**Computed gap between filled and empty levels and maximum atomic spin moment for point defects in crystals that contain gallium**

We calculated the gap between filled and empty levels and maximum atomic spin moment of 8 point defects in crystals that contain gallium with HSE06, using VASP, and collected the results in the table below. The structures come from an earlier relaxation with PBE.

```
crystal,crystal structure,defect,gap between filled and empty levels (eV),max. spin moment of an atom (μB)
MgAlGaO4,Imma,"Ga vacancy, cell of 27 atoms",0.000,0.428
ScAlGa2N4,R3m,"Ga vacancy (site 2 of 2), +0.8% biaxial strain in the (0001) plane, cell of 31 atoms",0.000,0.399
Al3GaO6,R3,"Pb-doped, cell of 40 atoms",1.163,0.249
AlGaPN,P3m1,"P interstitial, +0.8% biaxial strain in the (0001) plane, cell of 33 atoms",0.164,0.259
GaIn3N4,P3m1,"In vacancy (site 2 of 3), cell of 31 atoms",0.624,0.579
AlGa2As3,P3m1,"Ga-on-As antisite (next to 1 Al and 3 Ga), cell of 54 atoms",0.583,0.287
GaTe,–,"Ga vacancy, sheet, cell of 35 atoms",0.080,0.171
GaS,–,"Ga-on-S antisite, sheet, cell of 36 atoms",0.277,0.185
```

There is no obvious link between the maximum atomic spin moment and the gap between filled and empty levels here.